# Calculated minimum direct gaps for crystals of space group P3m1

GPAW 26.7.0 calculations at the HSE06@PBE level gave the minimum direct gaps of the 6 crystals of space group P3m1 listed here. Crystal structures come from a prior relaxation with PBE. No calculation enters the mean atomic mass, which follows from the formula.

| crystal | mean atomic mass (u) | minimum direct gap (eV) |
|---|---|---|
| CsTlSnF6 | 63 | 6.45 |
| Al2GaN3 | 28 | 4.13 |
| BaSrCaMgSn2O8 | 47 | 3.67 |
| Zn3Se2S | 64 | 2.25 |
| Zn2CdTe3 | 104 | 1.47 |
| GaAlSb2 | 85 | 0.84 |

CsTlSnF6 has the largest minimum direct gap in the table (6.45 eV), and GaAlSb2 has the smallest (0.84 eV). Crystals with a larger minimum direct gap mostly have a lower mean atomic mass. One exception: CsTlSnF6 has a larger minimum direct gap than Al2GaN3 (6.45 eV against 4.13 eV), while its mean atomic mass is higher (63 u against 28 u).